### Computed values for films with (010) faces: ionisation energy, minimum direct gap and electron affinity

Each row of the table is one of 16 films with (010) faces. The ionisation energy, minimum direct gap and electron affinity are given for each. The calculations used LDA and were run in CP2K. The crystal structures were relaxed beforehand, with PBE.

| crystal | crystal structure | film | ionisation energy (eV) | minimum direct gap (eV) | electron affinity (eV) |
|---|---|---|---|---|---|
| SnSiO4(010) | Cmmm | 13.0 Å | 7.800 | 1.3 | 6.55 |
| Ge2N2O(010) | Cmc2_1 | 11.7 Å | 6.878 | 1.7 | 5.16 |
| Bi4AsTe4I(010) | C2/m | 8.7 Å | 5.134 | 0.4 | 4.83 |
| AlIn2Cu3O6(010) | C2/m | 14.4 Å | 4.600 | 0.2 | 4.38 |
| Ge2Sb2Te5(010) | Cm | 12.2 Å | 4.863 | 0.6 | 4.36 |
| GaIn3Sb4(010) | Cm | 11.6 Å | 4.701 | 0.4 | 4.28 |
| Ga3As2P(010) | Imm2 | 18.0 Å | 5.014 | 0.8 | 4.22 |
| TiSnPb2O6(010) | Amm2 | 4.0 Å | 5.503 | 1.4 | 4.20 |
| CuAsS(010) | Pnma | 5.7 Å | 5.052 | 0.9 | 4.18 |
| Si2GeC(010) | Cm | 3.4 Å | 4.981 | 1.0 | 4.16 |
| P2Te3(010) | Pnma | 3.8 Å | 5.167 | 1.2 | 4.05 |
| In2Te2S(010) | Cm | 4.3 Å | 5.489 | 1.6 | 4.02 |
| GeSnN2(010) | Ima2 | 7.8 Å | 5.056 | 2.0 | 3.80 |
| MgGeN2(010) | Pna2_1 | 13.3 Å | 5.792 | 2.1 | 3.74 |
| Na2Bi2TeS3(010) | Cm | 4.2 Å | 5.066 | 2.0 | 3.18 |
| Sc2AlN3(010) | Immm | 4.5 Å | 4.112 | 1.0 | 3.11 |

Which crystal has the largest minimum direct gap? It is MgGeN2(010), at 2.1 eV. The smallest belongs to AlIn2Cu3O6(010), at 0.2 eV. The minimum direct gap and the ionisation energy tend to rise together in this table. A crystal with a larger minimum direct gap will most often have a higher ionisation energy. A few may break the pattern. Not every pair follows the trend. For Si2GeC(010) the minimum direct gap is 1.0 eV and the ionisation energy is 4.981 eV. For Bi4AsTe4I(010) they are 0.4 eV and 5.134 eV. So Si2GeC(010) has the larger minimum direct gap, but its ionisation energy is lower. Compare two groups. Group one: the 4 crystals that contain nitrogen, with a mean minimum direct gap of 1.7 eV. Group two: the rest, with 1.0 eV.